Computed change in volume per atom, distance to the site's neighbours, gap between filled and empty levels and substitution energy for a set of carbon-doped crystals

We begin with a table of 13 carbon-doped crystals. It shows the change in volume per atom, distance to the site's neighbours, gap between filled and empty levels and substitution energy of each crystal, calculated in GPAW with PBEsol.

```
crystal,crystal structure,defect,change in volume (%),mean distance to neighbours (Å),gap between filled and empty levels (eV),substitution energy (eV)
Si5Ge2,Imm2,"C-doped, cell of 28 atoms",-4.967,1.9902,0.000,1.2
In3As2P,P3m1,"C-doped, cell of 24 atoms",-3.962,2.2252,0.000,3.3
AlN,rock salt,"C-doped, cell of 32 atoms",1.060,2.0324,0.000,4.6
Ge6Te5S,P1,"C-doped, cell of 24 atoms",-2.721,2.8420,0.142,4.1
GeTe,Cm,"C-doped, −1.5% biaxial strain in the (11-20) plane, cell of 32 atoms",-1.001,2.8612,0.245,4.1
ScInN2,P4/mmm,"C-doped, cell of 32 atoms",0.506,2.2832,0.000,3.6
Si2GeN4,Imma,"C-doped, cell of 28 atoms",1.090,1.9420,0.000,3.8
Si3Ge4Sn,Cm,"C-doped, cell of 32 atoms",-4.218,2.0136,0.000,1.8
Al2B3As5,R3m,"C-doped, cell of 30 atoms",-4.949,1.7989,0.000,2.1
Ge2TeS,Cm,"C-doped, cell of 36 atoms",-1.528,2.6969,0.211,4.2
SiGe7,Amm2,"C-doped, cell of 32 atoms",-3.875,2.0796,0.000,2.1
Al3NO3,R-3m,"C-doped, cell of 28 atoms",1.361,1.9674,0.000,5.0
Si,C2/m,"C-doped, cell of 32 atoms",-3.965,1.9757,0.233,1.1
```

In most cases, a crystal whose change in volume per atom is larger also has a substitution energy that is higher. Not every crystal fits this picture. For C-doped Si2GeN4 the change in volume per atom is 1.090 %, which is larger than the -1.528 % of C-doped Ge2TeS, but for C-doped Ge2TeS the substitution energy is 4.2 eV, and that of C-doped Si2GeN4, 3.8 eV, is lower.

Averaged over the 4 crystals that contain nitrogen, the change in volume per atom comes to 1.004 %, compared with -3.465 % for the others. Of the crystals in the table, C-doped Al3NO3 has the largest change in volume per atom, 1.361 %, and C-doped Si5Ge2 has the smallest, -4.967 %. Although C-doped In3As2P and C-doped Si have almost equal change in volume per atom, -3.962 % and -3.965 %, their values of substitution energy are clearly different, 3.3 eV and 1.1 eV. The defect energies below are for neutral defects, with atoms exchanged with the pure elements.